The table below lists the calculated formation energy and lattice parameter a of 13 crystals of space group P4/nmm that contain bismuth, obtained with PBEsol in VASP 6.6.1. Keep in mind that the mean atomic mass follows from the formula alone. Not all of the crystals here need be makeable, and calculations of this kind cannot settle that. Some exist only on paper.

| crystal | formation energy (eV/atom) | mean atomic mass (u) | a (Å) |
|---|---|---|---|
| Na2ScBiSb | −0.15 | 84.3 | 4.24 |
| Na2LaBiSb | −0.43 | 103.1 | 4.84 |
| MgInBi | −0.12 | 116.0 | 4.87 |
| Lu2BiN | −1.31 | 143.2 | 4.41 |
| La4BiSbO4 | −2.76 | 95.0 | 4.02 |
| MgTlBi | −0.17 | 145.9 | 4.92 |
| SrMnBi2 | −0.33 | 140.1 | 4.50 |
| MgHgBi | −0.14 | 144.6 | 4.59 |
| GaBi | 0.04 | 139.4 | 4.67 |
| Bi2Se2O | −0.68 | 118.4 | 4.02 |
| CuBiSeO | −0.71 | 91.9 | 3.90 |
| Lu2BiAs | −0.67 | 158.5 | 4.82 |
| BiOF | −1.88 | 81.3 | 3.74 |

Reading down the column, MgTlBi has the largest lattice parameter a, 4.92 Å, and BiOF the smallest, 3.74 Å. Next, set lattice parameter a against formation energy. On the whole, the crystals with a larger lattice parameter a are those with a higher formation energy. Compare MgTlBi with GaBi. With 4.92 Å against 4.67 Å, MgTlBi has the larger lattice parameter a, and still its formation energy is lower: −0.17 eV/atom against 0.04 eV/atom. Splitting the table helps. For the 4 crystals that contain oxygen, the mean lattice parameter a is 3.92 Å, and for the remaining ones it is 4.65 Å.